Crystals that contain vanadium, net spin moments per atom

Calculated net spin moments per atom for 8 crystals that contain vanadium (LDA, PySCF). All crystal structures had first been relaxed with PBE+D3(BJ). Mean atomic mass comes straight from the formula, not from the calculations.

```
crystal,net moment per atom (μB),mean atomic mass (u)
VSn2Te3Se3 (P3m1),0.14,101
VWSe2S2 (P-3m1),0.09,76
VWSe2S2 (P-6m2),0.13,76
VWS4 (P-3m1),0.03,61
VSeS (P3m1),0.00,54
VSnS4 (P3m1),0.17,50
VMoS4 (P-6m2),0.05,46
V2BrClO2 (Pmm2),0.67,42
```

The largest net spin moment per atom in the table is that of V2BrClO2 (0.67 μB), the smallest that of VSeS (0.00 μB). Between the mean atomic mass and the net spin moment per atom there is no clear connection in this set.